**Formation energies of crystals that contain tellurium**

The table holds calculated formation energies of 9 crystals that contain tellurium. Method: PBEsol. Program: GPAW 26.7.0. The mean atomic mass follows directly from the formula. It was not calculated.

```
crystal             formation energy (eV/atom)  mean atomic mass (u)
MgZnHgTe3 (C222)                        -0.447                 112.2
GeSnTe2 (P2/m)                          -0.175                 111.6
Pd2TeSe3 (P2_1)                         -0.299                  96.2
BiSbTe3 (R3m)                            0.006                 142.7
Sr2NbBiTe6 (P-3m1)                      -0.565                 124.3
Mg3HgTe2S2 (P3m1)                       -0.860                  74.1
Ti3SnTe8 (P-4)                          -0.414                 106.9
MoTeO6 (P4/mmm)                         -1.348                  39.9
Ge2BiSb3Te8 (Pm)                        -0.010                 124.3
```

A higher formation energy mostly goes with a higher mean atomic mass. Compare Pd2TeSe3 and Sr2NbBiTe6. For Pd2TeSe3, the formation energy is -0.299 eV/atom, for Sr2NbBiTe6 it is -0.565 eV/atom. So the formation energy of Pd2TeSe3 is higher. But the mean atomic mass of Pd2TeSe3, 96.2 u, is lower than that of Sr2NbBiTe6, 124.3 u.